### Table: ionisation energy, electron affinity and minimum direct gap, films with (100) faces

The table lists ionisation energy, electron affinity and minimum direct gap for 8 films with (100) faces, all calculated with vdW-DF-cx in SIESTA 5.4.2. Structures were relaxed beforehand with PBEsol.

| crystal | crystal structure | film | ionisation energy (eV) | electron affinity (eV) | minimum direct gap (eV) |
|---|---|---|---|---|---|
| LiAgSe(100) | P2_1 | 4.1 Å | 4.1 | 2.6 | 1.896 |
| La2Si3N4O3(100) | P-42_1m | 3.9 Å | 4.4 | 1.6 | 2.831 |
| AlIn4As3P2(100) | I-4m2 | 8.4 Å | 5.1 | 3.9 | 1.256 |
| HfO2(100) | P4_2/nmc | 8.9 Å | 5.1 | 1.7 | 3.384 |
| Ga3AsP2(100) | Cmc2_1 | 11.6 Å | 5.2 | 3.8 | 1.650 |
| TaPO5(100) | P4/nmm | 9.7 Å | 7.5 | 5.0 | 2.670 |
| NbAlO4(100) | C2/m | 11.6 Å | 7.7 | 4.4 | 3.296 |
| MgTaNbO6(100) | P-42_1m | 7.1 Å | 7.8 | 5.1 | 2.757 |

The minimum direct gap does not follow the electron affinity in any obvious way across these crystals.